**A table of densities of states near the Fermi level for crystals of four elements**

Here we look at 7 crystals of four elements. Their densities of states near the Fermi level were calculated with PBEsol, using GPAW, and are given in the table. For the crystal structures we relied on a previous relaxation done with PBE. Only the mean atomic mass is not a calculated result here. It follows from the formula alone.

| crystal | structure | mean atomic mass (u) | DOS within 0.2 eV of the Fermi level (states/eV per atom) |
|---|---|---|---|
| Ti4ZnGeC2 | P-6m2 | 44.2 | 0.50 |
| KAgPbN2 | P-4m2 | 76.4 | 1.00 |
| NbFePb2O6 | Amm2 | 65.9 | 0.26 |
| HfNiSiGe | Pm | 84.5 | 0.52 |
| Ta2Nb2MoC5 | Imm2 | 70.4 | 0.43 |
| Ti2Ta2CN | Pm | 80.6 | 0.51 |
| MgPbB4C4 | P2/m | 32.3 | 0.12 |

Most of the time, the crystals whose density of states near the Fermi level is higher are also the ones whose mean atomic mass is higher. Ti4ZnGeC2 and NbFePb2O6 depart from this pattern. The density of states near the Fermi level is higher for Ti4ZnGeC2 (0.50 states/eV per atom) than for NbFePb2O6 (0.26 states/eV per atom), yet the mean atomic mass of Ti4ZnGeC2, at 44.2 u, is lower than the 65.9 u found for NbFePb2O6. The density of states near the Fermi level ranges from 0.12 states/eV per atom for MgPbB4C4 up to 1.00 states/eV per atom for KAgPbN2.